Crystals of space group R3: static permittivity and elastic constant C12

All values in the table are calculated. They cover the static permittivity and elastic constant C12 of 13 crystals of space group R3 and come from PBEsol runs in the unnamed code. These calculations say nothing about whether every crystal here can be made, and some are known only on paper.

```
crystal    static relative permittivity  C12 (GPa)
Zn6Se5S                            9.85       50.9
Lu2MgHfO6                         15.01      134.6
Zr3Si3N8                          20.83      118.5
ScGa5N6                           11.31      135.6
TiZn2PbO6                         31.43      146.4
Mg2SiGeO6                         10.36      143.0
AlGa5N6                           10.11      129.6
SiBPN4                             6.75      121.0
ScIn3O6                           14.75      152.4
AlIn3O6                           13.25      155.6
Mg2TiSnO6                         15.12      131.1
Y3AlO6                            16.47      147.8
NaZr2BiO6                         33.57       93.1
```

In this table there is no clear relation between elastic constant C12 and static permittivity. For TiZn2PbO6 and Y3AlO6 the elastic constant C12 is almost equal (146.4 GPa, 147.8 GPa), whereas the static permittivity is 31.43 for one and 16.47 for the other. At the top end, NaZr2BiO6 reaches a static permittivity of 33.57, and at the bottom end SiBPN4 has 6.75.